We calculate the formation energy, volume per atom and minimum direct gap of 16 crystals of space group Cm with r2SCAN, using the unnamed code, and collect the results below. The calculations do not produce the mean atomic mass. The formula determines it.

```
crystal      formation energy (eV/atom)  mean atomic mass (u)  volume per atom (Å³)  minimum direct gap (eV)
HfTiO4                          -3.4937                    48                 13.28                      3.6
NbVO5                           -2.6517                    32                 13.11                      2.3
YAl3Ga2N6                       -1.1943                    33                 11.89                      3.2
MgZn3Se4                        -0.9870                    67                 23.63                      2.1
Zn5HgSe2S4                      -0.8063                    68                 21.55                      1.4
B6PN5                           -0.8031                    14                  6.82                      2.4
Al5As4P                         -0.6533                    47                 22.39                      2.3
ZnHgSe2                         -0.5253                   106                 25.95                      0.4
AlGaInP3                        -0.5238                    51                 22.03                      2.0
Sn4TeSe2S5                      -0.4238                    77                 25.97                      0.4
Ga3In4AsP6                      -0.4147                    66                 23.64                      1.2
Ga4SbAs2P                       -0.3772                    73                 23.53                      0.4
AlIn7N8                         -0.2586                    59                 14.85                      0.5
AlGaInSb3                       -0.2412                    96                 31.03                      0.7
Ga3SbN4                         -0.1025                    48                 12.80                      1.5
CuAg2C3S3N3                      0.1687                    38                 20.52                      2.7
```

The mean atomic mass and the minimum direct gap mostly move in opposite directions across the table. One exception is HfTiO4 compared with NbVO5. Its mean atomic mass is higher (48 u against 32 u), while its minimum direct gap is larger (3.6 eV against 2.3 eV). Crystals that contain antimony, 3 in all, average 0.9 eV in minimum direct gap, against 1.9 eV for the remainder.